Each row is one of 11 crystals that contain titanium, with its volume per atom, formation energy and density as calculated with SOGGA in VASP.

| crystal | structure | volume per atom (Å³) | formation energy (eV/atom) | density (g/cm³) |
|---|---|---|---|---|
| BaTiSe3 | P4mm | 24.597 | −1.434 | 5.7 |
| Hf5TiSi4 | P4/m | 17.085 | −0.917 | 10.2 |
| Hf3Ti3Si4 | Amm2 | 16.082 | −0.878 | 8.2 |
| HfTi5Si4 | P4/m | 15.155 | −0.881 | 5.8 |
| Ti3Si2 | P4/mbm | 14.725 | −0.892 | 4.5 |
| TiIr3 | Cu3Au type | 13.968 | −0.724 | 18.6 |
| Ti2Co3PtIr2 | C2/m | 12.723 | −0.512 | 13.9 |
| TiCo3 | Cu3Au type | 11.049 | −0.279 | 8.4 |
| Ti4CN2 | I-4m2 | 10.721 | −1.447 | 5.1 |
| TiTa3C4 | Pmmm | 10.660 | −0.771 | 12.4 |
| TiMoCN | P4mm | 9.725 | −0.821 | 7.2 |

If we look down the density column, TiIr3 has the highest density, 18.6 g/cm³, while Ti3Si2 has the lowest density, 4.5 g/cm³. Broadly, crystals with a higher formation energy also have a higher density, though not every pair follows this. Not every pair fits. With −0.821 eV/atom, TiMoCN has a higher formation energy than Hf5TiSi4 (−0.917 eV/atom), and still its density of 7.2 g/cm³ is lower than that of Hf5TiSi4, 10.2 g/cm³.